Calculated with MACE-MPA-0 in MACE 0.3.16, the shear modulus, transverse speed of sound and volume per atom of 19 crystals of space group Cm are set out below.

| crystal | shear modulus (GPa) | transverse speed of sound (km/s) | volume per atom (Å³) |
|---|---|---|---|
| Mg4Zn3HgTe6Se2 | 15.5 | 1.82 | 31.3 |
| GaCd2CuSe4 | 15.3 | 1.70 | 26.4 |
| Cs2Na2Sb2O5 | 5.9 | 1.25 | 25.7 |
| Zn4Cd2TeSe2S3 | 19.7 | 2.01 | 24.7 |
| AlGa7As7P | 34.4 | 2.69 | 23.3 |
| Al2GaIn2P5 | 38.2 | 3.23 | 23.0 |
| Cu2HgSnSeS3 | 19.4 | 1.85 | 22.8 |
| Al4AsP3 | 42.6 | 3.98 | 21.3 |
| ZrHfInTlO6 | 19.7 | 1.90 | 20.8 |
| Si3Ge3SnC | 24.5 | 2.32 | 19.7 |
| Nb4AsP3 | 104.5 | 3.86 | 16.0 |
| Ta2Nb2AsP3 | 117.8 | 3.56 | 16.0 |
| Al5GaP3N3 | 43.3 | 3.73 | 15.1 |
| TaWSi2Ge2 | 131.7 | 3.54 | 14.9 |
| Al4CoNi3Si4 | 39.9 | 2.98 | 14.0 |
| ZnCdCu2O4 | 20.8 | 1.89 | 13.1 |
| Cd4B3SbO10 | 31.3 | 2.39 | 12.8 |
| SiGe4C5 | 87.5 | 4.10 | 12.1 |
| TaV2N3 | 115.4 | 3.50 | 9.5 |

The highest transverse speed of sound in the table belongs to SiGe4C5, at 4.10 km/s, and the lowest to Cs2Na2Sb2O5, at 1.25 km/s. Crystals with a higher shear modulus tend to have a higher transverse speed of sound as well. TaWSi2Ge2 is an exception: its shear modulus is higher than that of Al4AsP3 (131.7 GPa against 42.6 GPa), yet its transverse speed of sound is lower (3.54 km/s against 3.98 km/s). Of the crystals listed, 4 contain selenium. Their mean transverse speed of sound is 1.84 km/s, compared with 2.99 km/s for the others.